**Computed band gap and mean nearest-neighbour distance for crystals of space group I4_1/amd**

This table holds calculated band gap and mean nearest-neighbour distance for 7 crystals of space group I4_1/amd, obtained with AM05 in VASP.

```
crystal  band gap (eV)  mean nearest-neighbour distance (Å)
ThGa2             0.00                               2.6875
Ti2N              0.00                               2.0288
LuVO4             2.83                               1.8034
ScVO4             2.53                               1.7803
SiO2              6.14                               1.7640
ZrSiO4            4.69                               1.7160
HfSiO4            5.39                               1.7107
```

Where the mean nearest-neighbour distance was larger, the band gap was usually smaller. A counterexample was LuVO4 compared with ScVO4. Its mean nearest-neighbour distance of 1.8034 Å exceeded the 1.7803 Å of ScVO4, but its band gap of 2.83 eV was larger than the 2.53 eV of ScVO4. Taken as a group, the 3 crystals that contain silicon averaged 5.41 eV in band gap, the remaining ones 1.34 eV.